### A look at Fermi velocity and density of states near the Fermi level across crystals that contain copper

Below you'll find the Fermi velocity and density of states near the Fermi level of 7 crystals that contain copper. Everything was calculated in Quantum ESPRESSO at the revPBE level. Before any of this, the crystal structures were relaxed using PBEsol. Just to be clear, the mean atomic mass comes from the formula, not from the calculations.

| crystal | structure | mean Fermi velocity (×10⁵ m/s) | DOS within 0.2 eV of the Fermi level (states/eV per atom) | mean atomic mass (u) |
|---|---|---|---|---|
| CoNiCu | Imm2 | 2.418 | 1.135 | 60.39 |
| Cu2AsCl | P3m1 | 4.937 | 0.377 | 59.37 |
| CuSn | NiAs type | 11.838 | 0.312 | 91.13 |
| CuRh | WC type | 2.853 | 1.300 | 83.23 |
| MgCuO2 | P-6m2 | 2.952 | 0.442 | 29.96 |
| CoCu2Pt | Pmmm | 2.632 | 1.061 | 95.28 |
| CuPt3 | Cmmm | 5.075 | 0.820 | 162.20 |

Fermi velocity and density of states near the Fermi level mostly pull in opposite directions in this table. It doesn't hold for CuRh compared with CoNiCu. Its Fermi velocity is higher (2.853 ×10⁵ m/s against 2.418 ×10⁵ m/s), yet its density of states near the Fermi level, at 1.300 states/eV per atom, is higher than that of CoNiCu, at 1.135 states/eV per atom. The range of Fermi velocity runs from 2.418 ×10⁵ m/s for CoNiCu up to 11.838 ×10⁵ m/s for CuSn.